**Values of formation energy, lattice parameter a and band gap in a set of crystals of space group I4/mmm that contain nitrogen**

For 7 crystals of space group I4/mmm that contain nitrogen, the formation energy, lattice parameter a and band gap were calculated with optB86b-vdW using VASP 6.6.1, and the results are collected below.

| crystal | formation energy (eV/atom) | a (Å) | band gap (eV) |
|---|---|---|---|
| Li2SiN2 | -0.48 | 3.681 | 0.8 |
| Li2CN2 | -0.77 | 3.655 | 3.6 |
| Sc3In2N5 | -1.22 | 3.229 | 0.3 |
| Zr2HfN3 | -1.99 | 3.222 | 0.0 |
| Sc3Ga2N5 | -1.36 | 3.150 | 0.2 |
| HfTi2CN2 | -1.61 | 3.119 | 0.0 |
| ZrW2N3 | -0.62 | 3.118 | 0.0 |

Crystals with a larger band gap tend to have a larger lattice parameter a as well. Compared with Li2SiN2, Li2CN2 has a larger band gap (3.6 eV versus 0.8 eV) and yet a smaller lattice parameter a (3.655 Å versus 3.681 Å).